Table of surface energy and mean nearest-neighbour distance for films with (10-10) faces that contain oxygen

The surface energy and mean nearest-neighbour distance of 14 films with (10-10) faces that contain oxygen were calculated with MACE-MPA-0. The program was MACE. The results are in the table.

```
crystal            crystal structure    film  surface energy (J/m²)  mean nearest-neighbour distance (Å)
K2Si2Pb2O7(10-10)                P-3  14.9 Å                   0.40                                 1.90
LaScO3(10-10)               P6_3/mmc   6.5 Å                   0.64                                 2.12
AlGaCu2O4(10-10)               P-3m1  12.6 Å                   0.74                                 1.89
BeO(10-10)                  wurtzite   4.7 Å                   0.76                                 1.52
ScAuO2(10-10)               P6_3/mmc  13.9 Å                   0.78                                 2.07
ZnO(10-10)                  wurtzite   5.7 Å                   0.81                                 1.91
AlAuO2(10-10)               P6_3/mmc  10.2 Å                   0.82                                 1.96
ZrO(10-10)                     P-62m   7.6 Å                   0.89                                 2.21
Li3Al2GaO6(10-10)               P31m   9.3 Å                   0.99                                 1.78
MgCdO2(10-10)                   R-3m   3.6 Å                   1.22                                 2.09
MgO(10-10)                  wurtzite   5.7 Å                   1.29                                 1.91
MgZnO2(10-10)                   R-3m   4.4 Å                   1.77                                 1.92
SiO2(10-10)                   P3_121  15.9 Å                   2.23                                 1.60
Mg2ZnO3(10-10)                 P-3m1  10.4 Å                   2.27                                 2.01
```

Mg2ZnO3(10-10) has the highest surface energy in the table, 2.27 J/m². The lowest surface energy belongs to K2Si2Pb2O7(10-10), with 0.40 J/m². There is no clear connection between the surface energy and the mean nearest-neighbour distance in these data.